### Crystals of space group I4_1/a that contain oxygen: calculated minimum direct gap and lattice parameter a

Calculations with LDA in SIESTA supplied the minimum direct gap and lattice parameter a shown here for 9 crystals of space group I4_1/a that contain oxygen. Unlike the other columns, the mean atomic mass comes directly from the formula, not from calculation.

```
crystal  minimum direct gap (eV)  a (Å)  mean atomic mass (u)
AgTcO4                      1.19  5.146                    45
CaWO4                       3.91  5.151                    48
CaMoO4                      3.17  5.137                    33
GeSnO4                      1.07  4.824                    43
ZrHfO4                      4.12  5.018                    56
ZrGeO4                      3.90  4.848                    38
CaSeO4                      2.75  5.006                    31
ZnCu2O4                     0.59  5.264                    37
ZrTiO4                      3.27  4.917                    34
```

Values of lattice parameter a range from 4.824 Å for GeSnO4 up to 5.264 Å for ZnCu2O4. No clear relation between lattice parameter a and mean atomic mass appears in this table. Similar lattice parameter a need not mean similar mean atomic mass: AgTcO4 (5.146 Å, 45 u) and CaMoO4 (5.137 Å, 33 u) show this. Splitting the table, the 3 crystals that contain zirconium average 4.928 Å in lattice parameter a, while the others average 5.088 Å.